Using UPET with PET-OMat-S, we computed mean nearest-neighbour distance and surface energy for 10 films with (11-20) faces. The values follow.

| crystal | crystal structure | film | mean nearest-neighbour distance (Å) | surface energy (J/m²) |
|---|---|---|---|---|
| CsKBr2(11-20) | R-3m | 7.5 Å | 3.3761 | 0.17 |
| SnPbSe2(11-20) | R-3m | 8.5 Å | 2.8208 | 0.19 |
| Ba2ScAsC(11-20) | P-6m2 | 4.2 Å | 2.7325 | 0.26 |
| InSb(11-20) | wurtzite | 9.4 Å | 2.8557 | 0.32 |
| GeSn2Te2Se(11-20) | P3m1 | 6.5 Å | 2.7483 | 0.32 |
| Al2AsP(11-20) | R3m | 7.9 Å | 2.3748 | 0.76 |
| Co2NiSi6(11-20) | P-3m1 | 5.6 Å | 2.3010 | 1.57 |
| NbWSi2C4(11-20) | P3m1 | 4.7 Å | 1.9002 | 1.93 |
| CoCu(11-20) | WC type | 5.0 Å | 2.3677 | 1.95 |
| TaSi2(11-20) | P6_222 | 8.7 Å | 2.5489 | 2.02 |

A higher surface energy mostly goes with a smaller mean nearest-neighbour distance. One case against the tendency is TaSi2(11-20) versus Co2NiSi6(11-20): surface energy 2.02 J/m² against 1.57 J/m², but mean nearest-neighbour distance 2.5489 Å against 2.3010 Å, so the mean nearest-neighbour distance of TaSi2(11-20) is larger. CsKBr2(11-20) shows the largest mean nearest-neighbour distance here (3.3761 Å), while NbWSi2C4(11-20) shows the smallest (1.9002 Å).